Point defects in crystals that contain lutetium and their maximum shift of a host atom and defect formation energy

The calculations used r2SCAN in VASP 6.6.1 and cover 18 point defects in crystals that contain lutetium. For each, the table gives the maximum shift of a host atom and defect formation energy.

<table>
<tr><th>crystal</th><th>crystal structure</th><th>defect</th><th>max. shift of a host atom (Å)</th><th>defect formation energy (eV)</th></tr>
<tr><td>LuScTa2O8</td><td>P2</td><td>O vacancy (next to 1 Lu, 1 Sc and 1 Ta), cell of 23 atoms</td><td>0.086</td><td>7.2</td></tr>
<tr><td>LuScNi2Sb2</td><td>R3m</td><td>Lu vacancy, cell of 23 atoms</td><td>0.065</td><td>4.0</td></tr>
<tr><td>LuH2</td><td>fluorite</td><td>Lu interstitial, cell of 25 atoms</td><td>0.231</td><td>7.2</td></tr>
<tr><td>LuInAu2</td><td>Heusler</td><td>In vacancy, cell of 31 atoms</td><td>0.154</td><td>1.6</td></tr>
<tr><td>RbLuS2</td><td>R-3m</td><td>Rb interstitial, cell of 29 atoms</td><td>0.631</td><td>3.3</td></tr>
<tr><td>LuScAlInO6</td><td>R3</td><td>In-on-Al antisite, cell of 40 atoms</td><td>0.226</td><td>4.0</td></tr>
<tr><td>LuAl2</td><td>cubic Laves</td><td>H interstitial, cell of 25 atoms</td><td>0.073</td><td>0.1</td></tr>
<tr><td>LuZnCuAs2</td><td>P3m1</td><td>Cu interstitial, cell of 31 atoms</td><td>0.145</td><td>1.7</td></tr>
<tr><td>LuAl3O6</td><td>R3</td><td>Al vacancy (site 1 of 3), cell of 39 atoms</td><td>0.466</td><td>11.6</td></tr>
<tr><td>LuGa3</td><td>Cu3Au type</td><td>Ga vacancy, cell of 31 atoms</td><td>0.070</td><td>0.3</td></tr>
<tr><td>RbLuO2</td><td>R-3m</td><td>O vacancy, cell of 27 atoms</td><td>0.065</td><td>7.1</td></tr>
<tr><td>LuPd3</td><td>Cu3Au type</td><td>Lu vacancy, cell of 31 atoms</td><td>0.045</td><td>1.9</td></tr>
<tr><td>LuTaO4</td><td>P2/c</td><td>O interstitial, cell of 25 atoms</td><td>0.521</td><td>1.5</td></tr>
<tr><td>La2LuY3O9</td><td>P3m1</td><td>O vacancy (site 6 of 9), cell of 44 atoms</td><td>0.070</td><td>6.8</td></tr>
<tr><td>LuYCl6</td><td>P-6</td><td>Y interstitial, cell of 25 atoms</td><td>0.228</td><td>2.0</td></tr>
<tr><td>LuMg</td><td>CsCl type</td><td>Lu vacancy, cell of 31 atoms</td><td>0.141</td><td>1.5</td></tr>
<tr><td>LuIr</td><td>CsCl type</td><td>Lu vacancy, cell of 31 atoms</td><td>0.113</td><td>2.4</td></tr>
<tr><td>LuNiSb</td><td>half-Heusler</td><td>Ni vacancy, cell of 23 atoms</td><td>0.128</td><td>0.7</td></tr>
</table>

The largest maximum shift of a host atom in the table belongs to the Rb interstitial in RbLuS2, at 0.631 Å, and the smallest maximum shift of a host atom to the Lu vacancy in LuPd3, at 0.045 Å. In this table, the maximum shift of a host atom and the defect formation energy show no clear relation. The Lu interstitial in LuH2 and the Y interstitial in LuYCl6 have nearly the same maximum shift of a host atom, 0.231 Å and 0.228 Å, but their defect formation energy differs clearly, 7.2 eV against 2.0 eV.

We consider neutral defects only. Their energies are computed for atoms exchanged with the pure elements.